### A look at maximum zone-centre phonon frequency without LO shift, elastic constant C11 and elastic constant C13 in crystals of space group R3m

Collected below are 9 crystals of space group R3m and their maximum zone-centre phonon frequency without LO shift, elastic constant C11 and elastic constant C13, each value the result of a SevenNet-l3i5+D3(BJ) calculation in SevenNet 0.13.0.

```
crystal      max. phonon at Γ, no LO shift (cm⁻¹)  C11 (GPa)  C13 (GPa)
Zn4CdTe5                                      186      75.43       31.1
Al2CS                                         731     237.71       42.9
Zn4Cd3Se3S4                                   322      86.93       44.8
Ga2CS                                         603     210.97       40.6
Mg2PCl                                        461      90.33       33.8
WS2                                           440     206.04       17.4
In2CS                                         592     142.26       36.1
Cd2AsI                                        200      52.78       16.5
Al5AsP4                                       441     156.49       53.6
```

By and large, the higher the elastic constant C11, the higher the maximum zone-centre phonon frequency without LO shift. WS2 and Mg2PCl go against this tendency. WS2 has the higher elastic constant C11 (206.04 GPa against 90.33 GPa), yet its maximum zone-centre phonon frequency without LO shift is lower than that of Mg2PCl: 440 cm⁻¹ compared with 461 cm⁻¹. The 3 crystals that contain cadmium have a mean maximum zone-centre phonon frequency without LO shift of 236 cm⁻¹, the others one of 545 cm⁻¹.